Using CP2K at the PBE level, the effective electron mass and effective hole mass were computed for 9 crystals of space group Cm that contain germanium, and the table below reports them. Before these calculations, the crystal structures had been relaxed with a different method, PBEsol. The mean atomic mass is not a calculated result. It follows directly from the chemical formula.

| crystal | electron mass (mₑ) | mean atomic mass (u) | hole mass (mₑ) |
|---|---|---|---|
| Si13Ge | 0.3 | 31 | 0.216 |
| Zr2HfSi2GeN8 | 0.4 | 43 | 0.967 |
| MgGe2SnN4 | 0.6 | 43 | 0.804 |
| Si5Ge3 | 0.3 | 45 | 0.168 |
| ZrHfGe2O8 | 0.6 | 45 | 2.368 |
| In2GeSnO7 | 0.2 | 48 | 2.049 |
| Si4Ge5Sn | 0.2 | 59 | 0.121 |
| Ge5Te3S2 | 0.2 | 81 | 0.070 |
| Rb3Ge3I6Br2Cl | 0.1 | 95 | 0.050 |

The largest effective hole mass in this set belongs to ZrHfGe2O8 (2.368 mₑ), and the smallest effective hole mass belongs to Rb3Ge3I6Br2Cl (0.050 mₑ). Comparing the columns shows that a larger effective hole mass mostly accompanies a larger effective electron mass, even if the pattern has exceptions. Not every pair fits the tendency. The effective electron mass of Si13Ge (0.3 mₑ) is larger than that of In2GeSnO7 (0.2 mₑ), but the effective hole mass of Si13Ge, 0.216 mₑ, is smaller than the 2.049 mₑ found for In2GeSnO7.